The table below lists the change in volume per atom and distance to the site's neighbours of 9 point defects in crystals that contain silicon. I calculated all values with PET-OMat-S in UPET.

```
crystal,crystal structure,defect,change in volume (%),mean distance to neighbours (Å)
SiC,R3m,4.76% N,-0.7,1.918
Co2NiSi6,I4/mmm,"Cu-doped, cell of 36 atoms",0.7,2.393
SiO2,P3_221,"Al-doped, cell of 54 atoms",0.0,1.745
Si,I4_1/amd,6.25% In,8.2,2.842
PtSi,Pnma,6.25% Ge,0.6,2.683
Si2Sn,P3m1,"Sb-doped, cell of 36 atoms",0.1,2.615
BaSi2,Pnma,"Mg-doped, cell of 24 atoms",0.8,2.702
OsSi,R3,"12.5% Ir, +1% biaxial strain in the (111) plane",0.3,2.429
SiGe6Sn5,P3m1,20% Sb,1.8,2.793
```

The change in volume per atom and the distance to the site's neighbours largely move in step: the larger the one, the larger the other, as a rule. The tendency does not hold for Cu-doped Co2NiSi6 compared with Sb-doped Si2Sn. Although the change in volume per atom of Cu-doped Co2NiSi6 is larger (0.7 % against 0.1 %), its distance to the site's neighbours, 2.393 Å, is smaller than the 2.615 Å of Sb-doped Si2Sn.